In the table, 13 crystals that contain bromine are given with their maximum zone-centre phonon frequency without LO shift, formation energy, elastic constant C12 and elastic constant C11, which were obtained from PBE calculations in SIESTA 5.4.2.

```
crystal      structure  max. phonon at Γ, no LO shift (cm⁻¹)  formation energy (eV/atom)  C12 (GPa)  C11 (GPa)
Sc2BiBrO4       P4/mmm                                 485.6                      -2.471       85.2        153
Cs3Rb2I3Br2     I4/mmm                                  92.3                      -2.017       15.1         24
NaLiBrCl           R3m                                 308.2                      -1.939       17.5         42
Ba4GeBr4         P-43m                                 143.5                      -1.663       20.8         28
SrLi4S2Br2      P4/mmm                                 477.2                      -1.638       20.9         54
KTlBr2           P-3m1                                 129.0                      -1.583       16.5         24
SrLi4Te2Br2     P4/mmm                                 442.6                      -1.361        7.8         34
Li3AuBr4        I4/mmm                                 257.4                      -1.220       22.6         52
Tl3Br2Cl         P-6m2                                 133.9                      -1.048       13.8         21
Zn2AsBr           R-3m                                 179.2                      -0.348       56.0         76
Cu4Br3Cl         Pm-3m                                 140.8                      -0.211       41.8         71
Zn2BiBr           R-3m                                 127.9                      -0.130       42.9         52
Au2BrCl         P4/mmm                                 185.1                       0.216       56.1         71
```

The highest elastic constant C11 in the table is found for Sc2BiBrO4 (153 GPa), the lowest for Tl3Br2Cl (21 GPa). A tendency can be seen for the elastic constant C12 to be higher in crystals whose elastic constant C11 is higher. SrLi4Te2Br2 and KTlBr2 go against this. Although the elastic constant C11 of SrLi4Te2Br2 (34 GPa) is higher than that of KTlBr2 (24 GPa), a lower elastic constant C12 is obtained for SrLi4Te2Br2: 7.8 GPa against 16.5 GPa.

Whether every one of these crystals can actually be made is not shown by such calculations, and some are known only on paper.